The table lists the volume per atom and formation energy of 9 crystals that contain scandium, as calculated with SevenNet-0 in SevenNet. It should be kept in mind that the mean atomic mass is given by the formula alone. No conclusion can be drawn from such calculations as to whether each of these crystals can be made, and some have been described only on paper.

| crystal | structure | mean atomic mass (u) | volume per atom (Å³) | formation energy (eV/atom) |
|---|---|---|---|---|
| ScAl3O6 | R32 | 22.19 | 9.5 | −3.108 |
| Sc2AlGaInN5 | Imm2 | 37.15 | 10.9 | −0.917 |
| ScIn3O6 | R3 | 48.54 | 13.0 | −2.074 |
| Y2ScAlO6 | P-6m2 | 34.57 | 13.0 | −3.415 |
| ScN | P6_3/mmc | 29.48 | 13.5 | −1.839 |
| ScGaIn4N6 | P3m1 | 54.83 | 15.1 | −0.305 |
| YScN2 | P3m1 | 40.47 | 15.6 | −1.676 |
| ScNbInC | P6_3mc | 66.17 | 17.0 | −0.602 |
| ScAl2InAs4 | I4/mmm | 64.18 | 20.7 | −0.445 |

For ScAl2InAs4 a volume per atom of 20.7 Å³ was obtained, the largest in the set, and for ScAl3O6 one of 9.5 Å³, the smallest. A tendency is seen for the volume per atom to rise with the mean atomic mass: a higher mean atomic mass mostly goes with a larger volume per atom. This tendency is not followed by Sc2AlGaInN5 and ScN. Although Sc2AlGaInN5 has the higher mean atomic mass (37.15 u, compared with 29.48 u for ScN), its volume per atom of 10.9 Å³ is smaller than the 13.5 Å³ of ScN. The mean volume per atom is 11.8 Å³ for the 3 crystals that contain oxygen and 15.5 Å³ for all others.